Below are 11 crystals that contain cadmium. Their minimum optical phonon frequency, mean nearest-neighbour distance and elastic constant C13 come from MACE-MPA-0+D3(BJ) calculations run in MACE 0.3.16. Mean atomic masses are given for comparison. They follow from the formula and are not an output of the calculations.

| crystal | structure | min. optical phonon at Γ (cm⁻¹) | mean atomic mass (u) | mean nearest-neighbour distance (Å) | C13 (GPa) |
|---|---|---|---|---|---|
| Al2CdSiO6 | P-3m1 | 59.9 | 29.0 | 1.8444 | 59.12 |
| Sc2CdSnO6 | P-3m1 | 40.6 | 41.7 | 2.0497 | 79.78 |
| Zn2Be3Cd2S7 | R3m | 29.3 | 43.4 | 2.2033 | 50.49 |
| Zn2Be3Cd2Se7 | R3m | 23.3 | 66.8 | 2.3320 | 40.95 |
| MnCdSe2 | R3m | 29.9 | 81.3 | 2.5604 | 31.23 |
| Zn2Be3Cd2Te7 | R3m | 17.1 | 91.1 | 2.5363 | 34.42 |
| MgCd4Te2Se3 | R3m | 19.8 | 96.6 | 2.6890 | 29.13 |
| MgZnCd2Te4 | P3m1 | 20.4 | 103.1 | 2.7547 | 27.39 |
| CdAg2SiTe4 | I-42m | 28.4 | 108.3 | 2.6335 | 39.34 |
| CdHgTeSe | P3m1 | 23.7 | 129.9 | 2.7100 | 26.60 |
| Cd2PbI6 | R3m | 14.4 | 132.6 | 3.0813 | 6.64 |

Of the crystals in the table, Sc2CdSnO6 has the highest elastic constant C13, 79.78 GPa, and Cd2PbI6 the lowest, 6.64 GPa. Sorting by mean nearest-neighbour distance roughly sorts by elastic constant C13 as well, but in the opposite direction. Compare Sc2CdSnO6 and Al2CdSiO6: the mean nearest-neighbour distance is 2.0497 Å for Sc2CdSnO6 and 1.8444 Å for Al2CdSiO6, while the elastic constant C13 is 79.78 GPa and 59.12 GPa. So here the larger mean nearest-neighbour distance goes with the higher elastic constant C13. Down the group, the elastic constant C13 drops step by step: Zn2Be3Cd2S7 50.49 GPa, Zn2Be3Cd2Se7 40.95 GPa, Zn2Be3Cd2Te7 34.42 GPa.